Listed here are 13 crystals that contain scandium together with their band gap, effective hole mass and effective electron mass, as calculated in SIESTA at the PBE level. Structural relaxation was carried out separately, with r2SCAN, before these values were calculated.

| crystal | structure | band gap (eV) | hole mass (mₑ) | electron mass (mₑ) |
|---|---|---|---|---|
| ScInO3 | R-3c | 2.1 | 0.8 | 0.4 |
| ScAlSi2O7 | C2 | 4.5 | 2.4 | 2.1 |
| Ba2ScTaO6 | Amm2 | 1.5 | 1.6 | 0.6 |
| ScTaO4 | I4_1/a | 3.8 | 1.7 | 1.6 |
| ScAlO3 | R-3 | 4.4 | 2.0 | 2.5 |
| ScTaGe2O6 | Amm2 | 2.9 | 0.8 | 0.6 |
| ScIn2BN4 | P3m1 | 0.8 | 0.4 | 0.2 |
| ScNbO4 | Cmmm | 2.1 | 2.0 | 0.8 |
| Sc2Al2InN5 | C2/c | 1.5 | 0.5 | 0.5 |
| ScPb2SbO6 | P4/mmm | 2.2 | 0.6 | 0.3 |
| ScGa2BN4 | P3m1 | 2.1 | 0.8 | 0.8 |
| Sc2GeTe2Se2 | I-4m2 | 0.4 | 0.3 | 0.5 |
| Sc3AlIn3N7 | Cm | 1.3 | 0.7 | 0.5 |

Crystals with a larger band gap generally have a larger effective hole mass as well, though not without exception. ScPb2SbO6 and Ba2ScTaO6 run against this trend. The band gap of ScPb2SbO6 is larger (2.2 eV versus 1.5 eV), while its effective hole mass is smaller (0.6 mₑ versus 1.6 mₑ).